Calculated values of the density, density of states near the Fermi level and volume per atom are reported for 10 crystals that contain iridium. All calculations were performed with VASP 6.6.1 at the r2SCAN level.

\begin{tabular}{lrrrr}
\hline
crystal & structure & density (g/cm³) & DOS within 0.2 eV of the Fermi level (states/eV per atom) & volume per atom (Å³) \\
\hline
Al5Ni3CuIr & P4mm & 7.64 & 0.3 & 12.325 \\
Sr2IrO4 & I4/mmm & 7.33 & 0.5 & 13.970 \\
Ti2NiIr & Heusler & 10.12 & 0.9 & 14.214 \\
PdIr & R-3m & 17.01 & 1.2 & 14.576 \\
Al5CuIr & Cm & 6.19 & 0.3 & 14.968 \\
HfNiIr2Si4 & Pm & 10.15 & 0.4 & 15.003 \\
CdIr4 & R-3m & 19.38 & 0.9 & 15.099 \\
RhIrW6 & Pm-3 & 18.66 & 0.9 & 15.554 \\
IrGe & Pnma & 14.03 & 0.5 & 15.677 \\
Zr2Ir & I4/mcm & 10.17 & 1.0 & 20.400 \\
\hline
\end{tabular}

Crystals with a higher density tend to show a higher density of states near the Fermi level as well. An exception is provided by IrGe and Ti2NiIr: IrGe has the higher density (14.03 g/cm³ against 10.12 g/cm³), yet its density of states near the Fermi level is lower (0.5 states/eV per atom against 0.9 states/eV per atom). Ti2NiIr and HfNiIr2Si4 have nearly the same density (10.12 g/cm³ and 10.15 g/cm³) but clearly different densities of states near the Fermi level (0.9 states/eV per atom and 0.4 states/eV per atom).